### Computed formation energy and mean nearest-neighbour distance for a set of crystals that contain molybdenum

Calculations with optB86b-vdW in VASP give the formation energy and mean nearest-neighbour distance of the 15 crystals that contain molybdenum listed below.

| crystal | formation energy (eV/atom) | mean nearest-neighbour distance (Å) |
|---|---|---|
| TaNbMo6 (P4/mmm) | -0.10 | 2.753 |
| TaMo3 (P4/mmm) | -0.12 | 2.753 |
| PtMoGe (I4mm) | -0.08 | 2.740 |
| MoGe2 (P6_222) | -0.12 | 2.665 |
| MoSiGe (I4mm) | -0.29 | 2.628 |
| TaWMoAs3 (P3m1) | -0.19 | 2.569 |
| MoSi2 (P6_222) | -0.45 | 2.565 |
| HfMo2Si6 (C222) | -0.44 | 2.560 |
| Ni2Mo (Immm) | -0.10 | 2.533 |
| TaWMoP3 (P3m1) | -0.67 | 2.472 |
| TaW2MoS8 (Pmm2) | -1.06 | 2.421 |
| WMoS4 (P-3m1) | -1.02 | 2.411 |
| W3Mo2C5 (P-6m2) | -0.23 | 2.199 |
| W2MoC3 (R32) | -0.24 | 2.198 |
| Ti3Mo3C2N4 (P3m1) | -0.93 | 2.148 |

There is a tendency for the mean nearest-neighbour distance to be larger in crystals whose formation energy is higher. Compare Ni2Mo with MoSiGe: a higher formation energy for Ni2Mo (-0.10 eV/atom against -0.29 eV/atom) comes with a smaller mean nearest-neighbour distance (2.533 Å against 2.628 Å).